The following table gives calculated values for 11 films that contain gold. The mean nearest-neighbour distance and surface energy were computed with EAM, and all runs were performed with LAMMPS 22 Jul 2025.

```json
[
  {"crystal": "CuAu2Pt3(100)", "crystal structure": "C2/m", "film": "8.5 Å", "mean nearest-neighbour distance (Å)": 2.64, "surface energy (J/m²)": 1.879},
  {"crystal": "Cu4Au(10-11)", "crystal structure": "R-3m", "film": "4.6 Å", "mean nearest-neighbour distance (Å)": 2.49, "surface energy (J/m²)": 1.452},
  {"crystal": "AgAu3Pd2(010)", "crystal structure": "C2/m", "film": "12.8 Å", "mean nearest-neighbour distance (Å)": 2.75, "surface energy (J/m²)": 1.446},
  {"crystal": "AuPd2(001)", "crystal structure": "Cmcm", "film": "9.9 Å", "mean nearest-neighbour distance (Å)": 2.74, "surface energy (J/m²)": 1.416},
  {"crystal": "AuPd(11-20)", "crystal structure": "R-3m", "film": "5.7 Å", "mean nearest-neighbour distance (Å)": 2.68, "surface energy (J/m²)": 1.415},
  {"crystal": "AgAu6(001)", "crystal structure": "C2/m", "film": "19.1 Å", "mean nearest-neighbour distance (Å)": 2.80, "surface energy (J/m²)": 1.285},
  {"crystal": "Au2Pd(001)", "crystal structure": "I4/mmm", "film": "11.8 Å", "mean nearest-neighbour distance (Å)": 2.78, "surface energy (J/m²)": 1.113},
  {"crystal": "Ag3Au(11-20)", "crystal structure": "R-3m", "film": "8.6 Å", "mean nearest-neighbour distance (Å)": 2.78, "surface energy (J/m²)": 1.097},
  {"crystal": "Au3Pd(111)", "crystal structure": "Cu3Au type", "film": "4.7 Å", "mean nearest-neighbour distance (Å)": 2.72, "surface energy (J/m²)": 1.034},
  {"crystal": "AgAu(101)", "crystal structure": "P4/mmm", "film": "7.2 Å", "mean nearest-neighbour distance (Å)": 2.78, "surface energy (J/m²)": 0.952},
  {"crystal": "Ag2Au(10-11)", "crystal structure": "CdI2 type", "film": "7.2 Å", "mean nearest-neighbour distance (Å)": 2.81, "surface energy (J/m²)": 0.915}
]
```

The values of mean nearest-neighbour distance are bounded by those of Ag2Au(10-11) and Cu4Au(10-11), at 2.81 Å and 2.49 Å respectively. On the whole, mean nearest-neighbour distance and surface energy move in opposite directions across the table, although individual crystals depart from this.

AgAu6(001) and Au3Pd(111) form an exception: the larger mean nearest-neighbour distance belongs to AgAu6(001) (2.80 Å, compared with 2.72 Å), whereas its surface energy (1.285 J/m²) is higher than that of Au3Pd(111) (1.034 J/m²). Another exception concerns AgAu3Pd2(010) and AuPd(11-20). With a mean nearest-neighbour distance of 2.75 Å, AgAu3Pd2(010) exceeds AuPd(11-20) (2.68 Å) in this respect, but its surface energy (1.446 J/m²) is higher than that of AuPd(11-20) (1.415 J/m²).